The shear modulus and elastic constant C12 shown here for 13 crystals that contain gallium are calculated values. The unnamed code was used, with PBEsol as the method.

```json
[
  {"crystal": "GaBi (zinc blende)", "shear modulus (GPa)": 20.9, "C12 (GPa)": 32.31},
  {"crystal": "Sc3Al3Ga2Ru (P-62m)", "shear modulus (GPa)": 67.8, "C12 (GPa)": 58.45},
  {"crystal": "Sr3TaGa3Si2O14 (P321)", "shear modulus (GPa)": 46.9, "C12 (GPa)": 65.95},
  {"crystal": "YGaN2 (P4/mmm)", "shear modulus (GPa)": 106.0, "C12 (GPa)": 70.62},
  {"crystal": "GaB3As4 (P3m1)", "shear modulus (GPa)": 77.9, "C12 (GPa)": 72.66},
  {"crystal": "LuGaO3 (P6_3cm)", "shear modulus (GPa)": 81.9, "C12 (GPa)": 117.21},
  {"crystal": "GaCo3Ge2 (P6/mmm)", "shear modulus (GPa)": 93.1, "C12 (GPa)": 126.69},
  {"crystal": "Sc3GaIn2N6 (P3m1)", "shear modulus (GPa)": 44.3, "C12 (GPa)": 127.05},
  {"crystal": "GaNi4Ge3 (Im-3m)", "shear modulus (GPa)": 24.8, "C12 (GPa)": 142.60},
  {"crystal": "Lu4ScAl2GaO12 (R3)", "shear modulus (GPa)": 80.4, "C12 (GPa)": 155.29},
  {"crystal": "GaNi5P (P4/mmm)", "shear modulus (GPa)": 99.6, "C12 (GPa)": 163.58},
  {"crystal": "TiGaAgRu (I-4m2)", "shear modulus (GPa)": 34.3, "C12 (GPa)": 197.01},
  {"crystal": "VGaC2 (P3m1)", "shear modulus (GPa)": 34.1, "C12 (GPa)": 214.52}
]
```

In this table, elastic constant C12 and shear modulus do not appear to be related in any clear way. Although the elastic constant C12 is nearly the same for GaCo3Ge2 (126.69 GPa) and Sc3GaIn2N6 (127.05 GPa), their shear modulus is not: 93.1 GPa for GaCo3Ge2, 44.3 GPa for Sc3GaIn2N6. Not all of these crystals are necessarily possible to make. Calculations of this kind cannot show this, and some of the crystals exist only on paper.